**Net spin moment per atom and band gap for a set of crystals of four elements**

Calculations with HSE06 in VASP 6.6.1 were carried out for 7 crystals of four elements, and the resulting net spin moment per atom and band gap are collected in the table. Structural relaxation was done separately with PBEsol, and the relaxed structures were used as input. The mean atomic mass in the table is not a result of the calculations but follows directly from the formula.

| crystal | net moment per atom (μB) | mean atomic mass (u) | band gap (eV) |
|---|---|---|---|
| La2ScFeO6 (P4/mmm) | 0.3 | 47 | 0.000 |
| Ba2MnMoO6 (Fm-3m) | 0.5 | 52 | 0.492 |
| Fe2Cu2Te3S (C2) | 0.8 | 82 | 0.000 |
| Gd4BiSbO4 (P4/mmm) | 2.8 | 102 | 0.000 |
| BaRu2PbO6 (P4_2/mcm) | 0.4 | 64 | 0.000 |
| SrEuAsI (R3m) | 1.8 | 110 | 1.031 |
| Cs2VPbCl6 (Fm-3m) | 0.3 | 74 | 3.225 |

A larger net spin moment per atom mostly goes together with a higher mean atomic mass in this table. A counterexample is given by Ba2MnMoO6 and Cs2VPbCl6. Although Ba2MnMoO6 has the larger net spin moment per atom (0.5 μB against 0.3 μB), a lower mean atomic mass is obtained for it (52 u against 74 u).

Calculations of this kind do not show whether all of these crystals can actually be made, and some of them exist only on paper.